For 10 crystals that contain titanium, the following table gives the volume per atom and formation energy as calculated with PBEsol in VASP.

| crystal | structure | volume per atom (Å³) | formation energy (eV/atom) |
|---|---|---|---|
| Ti4C3N | R-3m | 9.757 | -1.200 |
| HfTi4C2N3 | R3m | 10.009 | -1.543 |
| Ti3GeO8 | C2/m | 10.138 | -2.786 |
| TiAlBi2O6 | R-3 | 11.438 | -2.155 |
| TiRu2PbO6 | R3 | 11.480 | -1.473 |
| ZrTiGe2O6 | P4mm | 13.017 | -2.308 |
| TiV3Pd4Si4 | Pm | 13.843 | -0.648 |
| Ti2WSi5Ge | C2 | 13.858 | -0.555 |
| TiAg | P-3m1 | 16.672 | 0.033 |
| TiAg | CsCl type | 16.861 | 0.124 |

Crystals with a larger volume per atom tend to have a higher formation energy as well, though the relation is not strict. An exception is ZrTiGe2O6: its volume per atom of 13.017 Å³ is larger than that of Ti4C3N (9.757 Å³), while its formation energy of -2.308 eV/atom is lower than that of Ti4C3N (-1.200 eV/atom).